Comparison of elemental crystals by longitudinal speed of sound, Debye temperature, mean nearest-neighbour distance and Poisson's ratio

Here you will find 16 elemental crystals with their longitudinal speed of sound, Debye temperature, mean nearest-neighbour distance and Poisson's ratio, each value calculated using AM05 as implemented in SIESTA 5.4.2.

```
crystal  structure  longitudinal speed of sound (km/s)  elastic Debye temperature (K)  mean nearest-neighbour distance (Å)  Poisson's ratio
Sc             fcc                               5.295                          323.2                                 3.23           0.3074
Mg             fcc                               5.836                          365.1                                 3.18           0.3027
Hf             fcc                               3.576                          220.5                                 3.12           0.3201
Te          P3_221                               3.019                          184.1                                 2.94           0.2254
Ag             fcc                               3.823                          233.3                                 2.88           0.3608
Sn         diamond                               3.577                          204.3                                 2.85           0.2624
Ti             hcp                               6.101                          389.0                                 2.85           0.3428
Al             fcc                               7.316                          510.9                                 2.82           0.3067
W              bcc                               5.337                          383.3                                 2.73           0.2924
Mo             bcc                               6.623                          471.1                                 2.71           0.3030
Ge         diamond                               5.181                          358.4                                 2.48           0.2163
Co             fcc                               6.361                          522.2                                 2.45           0.2955
Cr             bcc                               7.938                          636.0                                 2.44           0.2960
Fe             bcc                               6.270                          509.5                                 2.41           0.2926
Si            Cmcm                               8.226                          557.6                                 2.35           0.2563
C          diamond                              17.862                         2207.0                                 1.54           0.0749
```

The Debye temperature spans a range from 184.1 K for Te up to 2207.0 K for C, which mark the lowest and highest values in the set. Crystals with a higher longitudinal speed of sound tend to have a higher Debye temperature as well, though the trend has exceptions. The trend does not hold for Sc compared with Ge. Although Sc has the higher longitudinal speed of sound, 5.295 km/s against 5.181 km/s, its Debye temperature of 323.2 K is lower than the 358.4 K of Ge.